Sheets that contain tantalum: work function, density of states near the Fermi level and energy above the bulk

Using GPAW with PBE+D3(BJ), we computed the work function, density of states near the Fermi level and energy above the bulk of 17 sheets that contain tantalum. The table gives the values.

| crystal | form | work function (eV) | DOS within 0.2 eV of the Fermi level (states/eV per atom) | energy above the bulk (J/m²) |
|---|---|---|---|---|
| TaWTe4 | single layer | 4.9 | 0.650 | 0.673 |
| TaWSe4 | 3 layers | 5.3 | 0.535 | 0.633 |
| TaVTe4 | 2 layers | 4.5 | 0.534 | 0.625 |
| TaWMoS6 | 2 layers | 5.8 | 0.362 | 0.613 |
| TaWSeS3 | 2 layers | 5.8 | 0.487 | 0.589 |
| Ta2ReMoS8 | 2 layers | 5.5 | 0.346 | 0.580 |
| HfTaTe2S2 | 2 layers | 4.7 | 0.506 | 0.566 |
| TiTaTe2S2 | 2 layers | 4.7 | 0.581 | 0.563 |
| Ta2PdSe2S4 | single layer | 5.5 | 0.152 | 0.520 |
| Ta2SnSe6 | single layer | 5.1 | 0.321 | 0.518 |
| Hf3TaSe8 | single layer | 5.0 | 0.298 | 0.476 |
| TaNbS2O2 | single layer | 6.1 | 0.387 | 0.464 |
| TaSbSe4 | 3 layers | 5.4 | 0.309 | 0.461 |
| ZrHfTaS6 | single layer | 5.2 | 0.314 | 0.460 |
| TaSnS4 | 3 layers | 5.5 | 0.404 | 0.446 |
| TaSn3Se8 | single layer | 5.3 | 0.158 | 0.378 |
| HfTaSn2S8 | 2 layers | 5.7 | 0.151 | 0.374 |

- Crystals with a higher density of states near the Fermi level mostly had a higher energy above the bulk as well, though not in every case.
- The trend did not hold for TaSnS4 and Ta2PdSe2S4: TaSnS4 had the higher density of states near the Fermi level (0.404 states/eV per atom, against 0.152 states/eV per atom for Ta2PdSe2S4), but its energy above the bulk, 0.446 J/m², was lower than that of Ta2PdSe2S4, 0.520 J/m².
- Ta2PdSe2S4 and HfTaSn2S8 had nearly the same density of states near the Fermi level (0.152 states/eV per atom and 0.151 states/eV per atom) but clearly different energies above the bulk (0.520 J/m² and 0.374 J/m²).
- Averaged over the 4 crystals that contain tellurium, the density of states near the Fermi level was 0.568 states/eV per atom. For the remaining crystals the mean was 0.325 states/eV per atom.